In the table, 11 point defects in crystals that contain vanadium appear with their distance to the site's neighbours, substitution energy and density of states near the Fermi level. Each value was calculated with r2SCAN in VASP 6.6.1.

```
crystal  crystal structure                      defect  mean distance to neighbours (Å)  substitution energy (eV)  DOS within 0.4 eV of the Fermi level (states/eV per atom)
TiVSi4              P2_1/m   W-doped, cell of 24 atoms                           2.6573                     1.195                                                       0.45
V                      bcc   W-doped, cell of 32 atoms                           2.6132                    −0.178                                                       1.55
V5SiB2              I4/mcm   O-doped, cell of 32 atoms                           2.1124                    −0.760                                                       0.37
VMoN2                P-6m2  Ta-doped, cell of 36 atoms                           2.1361                     0.391                                                       0.45
ZrHfV4               F-43m   W-doped, cell of 24 atoms                           2.9916                    −0.243                                                       1.76
V3Si                 Pm-3n  Mo-doped, cell of 32 atoms                           2.7460                    −0.043                                                       1.15
VC               rock salt   B-doped, cell of 32 atoms                           2.1195                     0.287                                                       0.53
V2AlC             P6_3/mmc  Ga-doped, cell of 32 atoms                           2.7971                     0.057                                                       0.53
TaNbVN3               P3m1  Na-doped, cell of 24 atoms                           2.2732                     4.160                                                       0.32
V2AlO4                Imma  Ti-doped, cell of 28 atoms                           2.0416                    −0.727                                                       0.25
HfVSi               P4/nmm  Ge-doped, cell of 24 atoms                           2.6642                     0.250                                                       0.44
```

The largest distance to the site's neighbours in the table belonged to W-doped ZrHfV4, at 2.9916 Å, while Ti-doped V2AlO4 had the smallest distance to the site's neighbours, at 2.0416 Å. When the crystals were compared by density of states near the Fermi level and by distance to the site's neighbours, a higher density of states near the Fermi level was mostly matched by a larger distance to the site's neighbours. For B-doped VC compared with Ge-doped HfVSi, the tendency was reversed. The density of states near the Fermi level was 0.53 states/eV per atom against 0.44 states/eV per atom, while the distance to the site's neighbours was 2.1195 Å against 2.6642 Å, so B-doped VC had the higher density of states near the Fermi level and still the smaller distance to the site's neighbours. Likewise, W-doped V did not follow the pattern. Its density of states near the Fermi level was 1.55 states/eV per atom, higher than the 0.53 states/eV per atom of Ga-doped V2AlC, while its distance to the site's neighbours was 2.6132 Å and thus smaller than the 2.7971 Å found for Ga-doped V2AlC.

The defect energies were computed for neutral defects, with atoms exchanged with the pure elements.